Mean nearest-neighbour distance, formation energy, net spin moment per atom and density across crystals that contain oxygen

The table below lists the calculated mean nearest-neighbour distance, formation energy, net spin moment per atom and density of 6 crystals that contain oxygen. All values were obtained with AM05 in SIESTA.

| crystal | structure | mean nearest-neighbour distance (Å) | formation energy (eV/atom) | net moment per atom (μB) | density (g/cm³) |
|---|---|---|---|---|---|
| HfTiV2O8 | Cmm2 | 1.89 | −2.9404 | 0.166 | 6.0 |
| KRuO4 | I4_1/a | 1.92 | −1.1420 | 0.161 | 3.2 |
| SrMnNO2 | P4/mmm | 2.03 | −1.6424 | 0.370 | 5.7 |
| BaSrRu2O6 | Imm2 | 2.11 | −1.8839 | 0.321 | 7.0 |
| Sr2HfRuO6 | I4/m | 2.12 | −2.6947 | 0.200 | 7.2 |
| K2LiOs2O6 | R-3 | 2.14 | −1.3267 | 0.087 | 6.1 |

Crystals with a higher density tend, on the whole, to have a larger mean nearest-neighbour distance as well. The trend fails for HfTiV2O8 against KRuO4: HfTiV2O8 leads in density (6.0 g/cm³ against 3.2 g/cm³), but its mean nearest-neighbour distance is smaller (1.89 Å against 1.92 Å). For the 3 members of the table that contain strontium, the mean density comes to 6.6 g/cm³. The other crystals reach a mean of 5.1 g/cm³.